Below are the minimum optical phonon frequency, bulk modulus, Young's modulus and formation energy of 15 crystals that contain tungsten. None of these numbers comes from experiment. They were all calculated in UPET 0.3.1 at the PET-OMat-S level.

```
crystal	structure	min. optical phonon at Γ (cm⁻¹)	bulk modulus (GPa)	Young's modulus (GPa)	formation energy (eV/atom)
NbW4	C2/m	128	269.00	296.0	-0.041
NbWMoSi6	I4mm	118	192.52	350.9	-0.419
Rh7W	Fm-3m	87	257.81	355.0	-0.104
AlWMo	I4mm	161	190.68	210.8	-0.077
Cr2W3N5	P-6m2	33	232.37	237.6	-0.356
CrW7	C2/m	111	282.79	347.7	0.042
Ni2W3	Immm	52	241.46	201.1	0.145
NbW3Si7Ge	Cm	98	196.50	352.9	-0.320
HfWCN	R3m	112	293.37	390.7	-0.711
Nb2WCN2	Amm2	215	331.77	543.9	-0.739
WMoC	R3m	122	281.43	289.7	-0.056
Ta6W	Fmmm	33	196.76	118.4	-0.013
Ti3Al2W3C4	P-3m1	54	199.85	315.5	-0.501
ZrTa2CrW2	C2/m	86	208.13	192.5	0.159
WSiGe	Fdd2	120	186.39	200.5	0.020
```

The Young's modulus and the formation energy tend to move in opposite directions in this table. A crystal with a higher Young's modulus will most often have a lower formation energy. A few may break the pattern. Not every pair follows the trend. For CrW7 the Young's modulus is 347.7 GPa and the formation energy is 0.042 eV/atom. For AlWMo they are 210.8 GPa and -0.077 eV/atom. So CrW7 has the higher Young's modulus, but its formation energy is higher. In this table, 3 crystals contain nitrogen. Their mean formation energy is -0.602 eV/atom. The remaining crystals average -0.097 eV/atom.